## Computed elastic constant C44, mean nearest-neighbour distance, formation energy and electronic permittivity for selected crystals of two elements

The table below listed the elastic constant C44, mean nearest-neighbour distance, formation energy and electronic permittivity of 7 crystals of two elements, all calculated with PBEsol in VASP 6.6.1.

```
crystal,structure,C44 (GPa),mean nearest-neighbour distance (Å),formation energy (eV/atom),electronic relative permittivity
KF,rock salt,13.47,2.6547,-2.73,2.019
KH,rock salt,10.08,2.8020,-0.22,2.846
RbH,rock salt,7.66,2.9636,-0.19,2.957
BaCl2,fluorite,10.90,3.1463,-2.64,3.020
AlN,rock salt,310.91,2.0224,-1.42,5.153
B6Sb,R-3m,132.98,1.8108,0.03,8.554
GaP,zinc blende,67.60,2.3543,-0.41,10.624
```

When the crystals were compared by mean nearest-neighbour distance and by elastic constant C44, a larger mean nearest-neighbour distance was mostly matched by a lower elastic constant C44. This did not hold for BaCl2 and KH. Although the mean nearest-neighbour distance was larger for BaCl2 (3.1463 Å) than for KH (2.8020 Å), the elastic constant C44 of BaCl2 (10.90 GPa) was higher than that of KH (10.08 GPa). At one end of the range stood AlN, with an elastic constant C44 of 310.91 GPa, the highest elastic constant C44 in the table. At the other end stood RbH, with 7.66 GPa.